## Calculated electronic permittivity and static permittivity for crystals that contain sodium

The electronic permittivity and static permittivity given here for 13 crystals that contain sodium were obtained by calculation, using PBE as implemented in the unnamed code. The mean atomic mass in the table is not a result of the calculations. It follows directly from the chemical formula.

<table>
<tr><th>crystal</th><th>structure</th><th>electronic relative permittivity</th><th>static relative permittivity</th><th>mean atomic mass (u)</th></tr>
<tr><td>NaBiS2</td><td>R-3m</td><td>8.33</td><td>48.29</td><td>74.02</td></tr>
<tr><td>NaGe2N3</td><td>Cmc2_1</td><td>5.18</td><td>10.00</td><td>35.05</td></tr>
<tr><td>Na3SbS4</td><td>I-43m</td><td>4.73</td><td>18.45</td><td>39.87</td></tr>
<tr><td>NaLiSe</td><td>half-Heusler</td><td>4.07</td><td>8.70</td><td>36.30</td></tr>
<tr><td>Na3CuI4</td><td>P-43m</td><td>3.17</td><td>5.03</td><td>80.01</td></tr>
<tr><td>NaAlO2</td><td>R-3m</td><td>2.99</td><td>8.97</td><td>20.49</td></tr>
<tr><td>NaLiBrCl</td><td>R3m</td><td>2.90</td><td>13.05</td><td>36.32</td></tr>
<tr><td>Na3CuBr4</td><td>P-43m</td><td>2.81</td><td>4.82</td><td>56.52</td></tr>
<tr><td>Na3VO4</td><td>I-42m</td><td>2.64</td><td>5.55</td><td>22.99</td></tr>
<tr><td>Na3CuCl4</td><td>P-43m</td><td>2.52</td><td>4.60</td><td>34.29</td></tr>
<tr><td>NaCNO</td><td>R3m</td><td>2.14</td><td>4.66</td><td>16.25</td></tr>
<tr><td>NaLi3F4</td><td>Pm-3m</td><td>1.99</td><td>52.93</td><td>14.98</td></tr>
<tr><td>NaHF2</td><td>R-3m</td><td>1.71</td><td>5.53</td><td>15.50</td></tr>
</table>

The highest electronic permittivity in the table belongs to NaBiS2, at 8.33. The lowest belongs to NaHF2, at 1.71. The electronic permittivity and the mean atomic mass tend to go together in this table: a higher electronic permittivity usually comes with a higher mean atomic mass. Not every pair follows the trend. NaGe2N3, whose electronic permittivity is higher than that of Na3CuBr4 (5.18 versus 2.81), has a mean atomic mass of 35.05 u, which is lower than the 56.52 u found for Na3CuBr4. The electronic permittivity increases step by step along Na3CuCl4 2.52, Na3CuBr4 2.81, Na3CuI4 3.17, where one element is exchanged for the one below it in the same group.